**Results for crystals that contain antimony: phonon-limited resistivity at 300 K and minimum optical phonon frequency**

For 10 crystals that contain antimony, I calculated the phonon-limited resistivity at 300 K and minimum optical phonon frequency with PBEsol, using the unnamed plane-wave code. The values are collected below.

```
crystal   structure  resistivity from phonons at 300 K (μΩ cm)  min. optical phonon at Γ (cm⁻¹)
Ta3Sb         Pm-3n                                       55.7                            89.27
Ga2SbP         R-3m                                       22.7                            73.09
Mo2SbAs       P-6m2                                       21.3                           156.10
AuSnSb       Pmn2_1                                       20.9                            44.27
PtSnSb       Pmn2_1                                       20.5                            73.04
CuSnSb       Pmn2_1                                       17.2                            52.81
Ni3Sb      P6_3/mmc                                       16.8                           104.80
CuAgSb2       P-3m1                                       15.5                            73.90
AuPdSnSb       P3m1                                       14.7                            66.23
Cu2SnSb       P-6m2                                        8.9                           102.67
```

The highest phonon-limited resistivity at 300 K in the table belongs to Ta3Sb (55.7 μΩ cm), and the lowest to Cu2SnSb (8.9 μΩ cm). Comparing the minimum optical phonon frequency with the phonon-limited resistivity at 300 K across the table, no consistent relation emerges.